### The density and volume per atom of crystals that contain caesium

The table lists the calculated density and volume per atom of 10 crystals that contain caesium, obtained at the PET-OMat-S level with UPET. Unlike the other columns, the mean atomic mass required no calculation beyond the formula.

```
crystal,structure,density (g/cm³),mean atomic mass (u),volume per atom (Å³)
CsSb,P2_12_12_1,4.2,127.3,49.873
Cs3Sb2I9,P-3m1,4.3,127.5,49.627
Cs2AgSbI6,P4/mmm,4.6,125.7,45.437
Cs2MnCoI6,P-3m1,4.6,114.1,41.266
CsRbPb2Cl6,P4/mmm,3.7,84.5,37.453
CsMnAs,P4/nmm,4.1,87.6,35.487
Cs2InCuBr6,I4/mmm,4.4,92.4,35.239
Cs2BaTiS4,P-3m1,4.0,72.4,30.142
CsBC7,Amm2,2.8,25.3,14.967
CsYV2O6,P4/mmm,5.7,42.0,12.295
```

No crystal in the table exceeded the volume per atom of CsSb, which came to 49.873 Å³, and none fell below the 12.295 Å³ of CsYV2O6. Where the mean atomic mass was higher, the volume per atom was usually larger too. A counterexample came from Cs2InCuBr6 and CsRbPb2Cl6: with 92.4 u the mean atomic mass of Cs2InCuBr6 was higher than the 84.5 u of CsRbPb2Cl6, but its volume per atom of 35.239 Å³ was smaller than 37.453 Å³. Averaged over the 3 crystals that contain antimony, the volume per atom came to 48.312 Å³. For the others it was 29.550 Å³.